Here you find 6 crystals that contain lanthanum with their elastic constant C12, formation energy, band gap and Poisson's ratio, each calculated with optB88-vdW in CP2K.

```
crystal,C12 (GPa),formation energy (eV/atom),band gap (eV),Poisson's ratio
La2CdS4 (spinel),46.0,-1.8499,0.962,0.355
LaTlS2 (R-3m),27.0,-1.7294,1.903,0.279
CsLaTe2 (R-3m),14.5,-1.5881,1.516,0.264
KLaTe2 (R-3m),15.0,-1.5773,1.436,0.241
LaTlSe2 (R-3m),22.2,-1.5021,1.515,0.272
LaTlTe2 (R-3m),15.8,-1.1877,0.938,0.262
```

Of all entries, La2CdS4 shows the highest Poisson's ratio (0.355) and KLaTe2 the lowest (0.241). In general, a higher elastic constant C12 goes with a higher Poisson's ratio in this table. KLaTe2 does not fit this tendency: its elastic constant C12 is higher than that of CsLaTe2 (15.0 GPa against 14.5 GPa), yet its Poisson's ratio is lower, 0.241 against 0.264. Down one group, the Poisson's ratio falls steadily: LaTlS2 0.279, LaTlSe2 0.272, LaTlTe2 0.262.